### Crystals of space group Pm-3m: densities of states near the Fermi level

We calculated densities of states near the Fermi level for 11 crystals of space group Pm-3m. The runs used PBEsol in FLEUR MaX-R8.1. Results are in the table. Mean atomic mass is included for reference. It is derived from the formula alone.

```
crystal  mean atomic mass (u)  DOS within 0.2 eV of the Fermi level (states/eV per atom)
S                          32                                                       0.44
TiCr3N4                    32                                                       0.78
ZrTi3N4                    36                                                       0.41
Ti3AlC                     37                                                       0.58
AlFe3H                     39                                                       0.73
Ca3GeP                     45                                                       0.91
Zr3TiN4                    47                                                       0.39
HfCr3N4                    49                                                       0.49
TaO                        98                                                       0.30
Nd3InN                    112                                                       5.80
W3SnC                     136                                                       0.53
```

Knowing the mean atomic mass of a crystal in this table does not help predict its density of states near the Fermi level. Nd3InN has the highest density of states near the Fermi level in the table, at 5.80 states/eV per atom. TaO has the lowest, at 0.30 states/eV per atom.